# Computed formation energy, volume per atom and maximum atomic spin moment of crystals that contain osmium

We run VASP with PBE on 10 crystals that contain osmium and report their calculated formation energy, volume per atom and maximum atomic spin moment in the table.

```
crystal              structure  formation energy (eV/atom)  volume per atom (Å³)  max. spin moment of an atom (μB)
La2CoOs2                  Cmce                      -0.091                  21.8                              1.02
CaOsS3        cubic perovskite                      -0.335                  21.0                              1.16
Y4Co6OsSn6               Im-3m                      -0.321                  18.6                              0.00
Sc6Mn6Ga16Os              Immm                      -0.302                  16.5                              2.70
Nb8MnOs6                  Cmm2                      -0.209                  16.4                              2.17
Mn6Ga16Os7               Fm-3m                      -0.019                  15.2                              3.06
VOsGe                       Cm                      -0.118                  14.6                              1.33
Ti5Mn2Os21               P-3m1                      -0.085                  14.3                              0.47
Cr4Os2B                  Fd-3m                       0.175                  12.2                              0.00
Mn2OsC2                 P4/mbm                       0.413                   9.9                              2.85
```

Of all entries, La2CoOs2 has the largest volume per atom, at 21.8 Å³, and Mn2OsC2 has the smallest, at 9.9 Å³. A larger volume per atom tends to go with a lower formation energy in this set. La2CoOs2 and Sc6Mn6Ga16Os run against this tendency: La2CoOs2 has the larger volume per atom of the two (21.8 Å³ against 16.5 Å³), yet its formation energy, -0.091 eV/atom, is higher than that of Sc6Mn6Ga16Os, -0.302 eV/atom. Splitting the table, we find a mean volume per atom of 14.5 Å³ for the 5 crystals that contain manganese and of 17.6 Å³ for all others.